# Films that contain gallium compared by band gap, surface energy, work function and mean nearest-neighbour distance

For 16 films that contain gallium the table gives band gap, surface energy, work function and mean nearest-neighbour distance. The numbers were calculated with PBEsol, run in the unnamed code.

| crystal | crystal structure | film | band gap (eV) | surface energy (J/m²) | work function (eV) | mean nearest-neighbour distance (Å) |
|---|---|---|---|---|---|---|
| MgGa2SiN4(100) | I-42m | 4.5 Å | 0.0 | 3.18 | 5.70 | 1.81 |
| GaFe3(311) | Cu3Au type | 6.5 Å | 0.0 | 2.55 | 4.41 | 2.43 |
| Al2GaCo3(110) | P4/mmm | 8.0 Å | 0.0 | 2.20 | 4.95 | 2.41 |
| Ti3Ga(0001) | P6_3/mmc | 6.9 Å | 0.0 | 2.17 | 4.16 | 2.74 |
| ScGaIn2N4(11-20) | R-3m | 8.0 Å | 0.0 | 1.95 | 4.38 | 2.13 |
| Zr2Ga(101) | I4/mcm | 8.4 Å | 0.0 | 1.87 | 3.66 | 2.77 |
| Th2Ga(100) | I4/mcm | 11.2 Å | 0.0 | 1.64 | 3.05 | 3.03 |
| Ga4Ru3(001) | C2/m | 9.6 Å | 0.0 | 1.62 | 4.33 | 2.47 |
| Ga3Pt2(0001) | P-3m1 | 5.3 Å | 0.0 | 1.13 | 4.64 | 2.58 |
| La2GaIn(110) | P4/mmm | 8.0 Å | 0.0 | 0.94 | 3.40 | 3.19 |
| LiGaAu(110) | half-Heusler | 10.6 Å | 0.0 | 0.71 | 3.51 | 2.55 |
| AlGaSbP(11-20) | R3m | 6.3 Å | 0.0 | 0.64 | 5.03 | 2.43 |
| GaAl3As4(11-20) | P-3m1 | 7.5 Å | 0.0 | 0.53 | 5.39 | 2.58 |
| GaIn3Te4(010) | P-1 | 7.0 Å | 0.0 | 0.50 | 4.37 | 2.94 |
| GaIn(110) | CsCl type | 15.0 Å | 0.0 | 0.43 | 4.10 | 3.00 |
| Ga2InB2Sb5(11-20) | R3m | 6.1 Å | 0.0 | 0.32 | 4.16 | 2.34 |

The largest mean nearest-neighbour distance belongs to La2GaIn(110), at 3.19 Å, and the smallest mean nearest-neighbour distance to MgGa2SiN4(100), at 1.81 Å. A larger mean nearest-neighbour distance usually comes with a smaller work function here, with some exceptions. Take GaAl3As4(11-20) and Ga2InB2Sb5(11-20): the mean nearest-neighbour distance is larger for GaAl3As4(11-20) (2.58 Å against 2.34 Å), but the work function is larger (5.39 eV against 4.16 eV). Ga3Pt2(0001) and LiGaAu(110) have nearly the same mean nearest-neighbour distance, 2.58 Å and 2.55 Å, but clearly different work functions, 4.64 eV and 3.51 eV.